## Distance to the site's neighbours and change in volume per atom of point defects in crystals that contain iron

The distance to the site's neighbours and change in volume per atom of 9 point defects in crystals that contain iron follow. They were calculated with MACE 0.3.16, using MACE-MPA-0.

\begin{tabular}{lrrrr}
\hline
crystal & crystal structure & defect & mean distance to neighbours (Å) & change in volume (\%) \\
\hline
LaFe4Sb12 & Im-3 & 8.33\% Si & 2.3540 & -2.2 \\
SrFeO3 & cubic perovskite & 14.3\% La & 2.7147 & 0.2 \\
Fe3Ni8Pt & Pmmm & 12.5\% Co & 2.5189 & 0.2 \\
Fe2Co3 & I4/mmm & 25\% Zn & 2.5011 & 0.7 \\
FeAs2 & Pnnm & Mn-doped, cell of 24 atoms & 2.4029 & 1.0 \\
GaFe3 & Cu3Au type & Sn-doped, −0.75\% biaxial strain in the (001) plane, cell of 32 atoms & 2.6524 & 1.3 \\
FeNi3 & Cu3Au type & W-doped, cell of 32 atoms & 2.5535 & 1.3 \\
FeB4 & Pnnm & Mo-doped, cell of 40 atoms & 2.2173 & 3.0 \\
Fe & hcp & 4.17\% W & 2.5453 & 8.0 \\
\hline
\end{tabular}

Of all entries, Fe with 4.17% W has the largest change in volume per atom: 8.0 %. At the other end is LaFe4Sb12 with 8.33% Si, with -2.2 %. No consistent relation between the change in volume per atom and the distance to the site's neighbours appears in this set.